## Volume per atom and minimum direct gap calculated for crystals of space group I4/mmm

The volume per atom and minimum direct gap of 9 crystals of space group I4/mmm are listed in the table below. All values were calculated at the PBE+D3(BJ) level with SIESTA.

\begin{tabular}{lrr}
\hline
crystal & volume per atom (Å³) & minimum direct gap (eV) \\
\hline
Ba4Sb2O & 35.43 & 0.889 \\
K5Sr2As3 & 34.88 & 0.364 \\
CsAgO & 27.06 & 1.477 \\
RbAgO & 24.33 & 1.442 \\
KAgO & 21.96 & 1.608 \\
NaAgO & 17.17 & 1.400 \\
K2MgH2F2 & 15.74 & 4.883 \\
PbF4 & 14.78 & 1.446 \\
SnF4 & 13.51 & 2.776 \\
\hline
\end{tabular}

Crystals with a larger volume per atom tend to have a smaller minimum direct gap. Contrary to this tendency, CsAgO has a larger volume per atom than NaAgO (27.06 Å³ against 17.17 Å³), while its minimum direct gap is larger (1.477 eV against 1.400 eV).

A steady increase of the volume per atom is observed down the group in the series NaAgO 17.17 Å³, KAgO 21.96 Å³, RbAgO 24.33 Å³, CsAgO 27.06 Å³. The 3 crystals that contain fluorine have a mean volume per atom of 14.68 Å³, compared with 26.80 Å³ for the others.